Crystals that contain boron: volume per atom, minimum direct gap and density

This covers 9 crystals that contain boron. The volume per atom, minimum direct gap and density in the table were all obtained from AM05 calculations in ABINIT 10.8.3.

```
crystal           volume per atom (Å³)  minimum direct gap (eV)  density (g/cm³)
GaBSbP (P3m1)                    19.01                    0.856             5.09
AlInBN3 (P3m1)                   10.48                    1.075             5.14
AlBSbP (P3m1)                    19.33                    1.144             4.09
YAlBN3 (P3m1)                    11.12                    2.176             4.20
ScAlBN3 (P3m1)                   10.10                    2.708             3.42
BP (zinc blende)                 11.57                    3.342             3.00
AlGaBN3 (P3m1)                    9.25                    3.351             4.47
BN (NiAs type)                    5.33                    5.336             3.87
BN (rock salt)                    5.26                    5.925             3.92
```

The volume per atom and the minimum direct gap tend to move in opposite directions here. Where the volume per atom is larger, the minimum direct gap is usually smaller. BP and AlInBN3 go against it. The volume per atom of BP is larger than that of AlInBN3 (11.57 Å³ and 10.48 Å³), but the minimum direct gap of BP is larger: 3.342 eV compared with 1.075 eV. The largest minimum direct gap here belongs to BN (rock salt), at 5.925 eV. The smallest minimum direct gap belongs to GaBSbP, at 0.856 eV.